Electron affinity, minimum direct gap and ionisation energy of films with (10-10) faces

Here we report the electron affinity, minimum direct gap and ionisation energy for 20 films with (10-10) faces, all calculated with HSE06@PBE using GPAW. The calculations start from structures already relaxed with PBE.

| crystal | crystal structure | film | electron affinity (eV) | minimum direct gap (eV) | ionisation energy (eV) |
|---|---|---|---|---|---|
| ZnO(10-10) | wurtzite | 5.7 Å | 4.4 | 3.0 | 7.39 |
| BP(10-10) | wurtzite | 8.3 Å | 4.1 | 2.6 | 5.55 |
| ZrSiC2(10-10) | P6_3mc | 8.8 Å | 3.4 | 1.3 | 4.64 |
| BaLiBi(10-10) | P-62m | 21.8 Å | 2.0 | 1.0 | 2.94 |
| Na2LiF3(10-10) | P-3m1 | 8.2 Å | 1.4 | 7.3 | 8.66 |
| SiSn(10-10) | wurtzite | 3.7 Å, H-capped | 3.2 | 2.1 | 5.30 |
| AlN(10-10) | P6_3/mmc | 5.7 Å | 2.9 | 2.9 | 5.84 |
| NaS(10-10) | P-62m | 11.1 Å | 3.0 | 2.2 | 4.45 |
| AlGa5N6(10-10) | P31m | 4.8 Å | 3.9 | 2.5 | 6.40 |
| SiO2(10-10) | P3_121 | 7.2 Å | 4.9 | 3.9 | 8.82 |
| AlP(10-10) | wurtzite | 13.5 Å | 3.6 | 2.7 | 6.15 |
| Rb2SnF6(10-10) | P-3m1 | 21.4 Å | 1.7 | 7.6 | 9.28 |
| CdSe(10-10) | wurtzite | 3.8 Å | 3.7 | 2.5 | 6.22 |
| CsTlI2(10-10) | P-3m1 | 9.0 Å | 2.3 | 3.8 | 6.05 |
| Li3Al2GaO6(10-10) | P31m | 13.9 Å | 3.7 | 3.5 | 7.19 |
| Zn3TeS2(10-10) | – | 10 Å, Te at the surface | 3.3 | 1.6 | 4.93 |
| BN(10-10) | wurtzite | 11.1 Å | 2.0 | 6.2 | 7.28 |
| LiCl(10-10) | wurtzite | 13.6 Å | 1.5 | 7.0 | 8.51 |
| GaInS3(10-10) | R32 | 7.4 Å | 4.8 | 2.3 | 7.01 |
| MgO(10-10) | wurtzite | 5.7 Å | 2.4 | 4.6 | 6.92 |

BaLiBi(10-10) shows the smallest minimum direct gap (1.0 eV), while Rb2SnF6(10-10) shows the largest (7.6 eV). The data show a tendency for the ionisation energy to follow the minimum direct gap, so crystals with a larger minimum direct gap mostly show a higher ionisation energy. AlN(10-10) breaks the pattern relative to GaInS3(10-10). Its minimum direct gap is larger (2.9 eV against 2.3 eV), while its ionisation energy is lower (5.84 eV against 7.01 eV). One more exception comes from MgO(10-10) and ZnO(10-10). Although MgO(10-10) has the larger minimum direct gap, 4.6 eV compared with 3.0 eV, its ionisation energy of 6.92 eV is lower than the 7.39 eV of ZnO(10-10).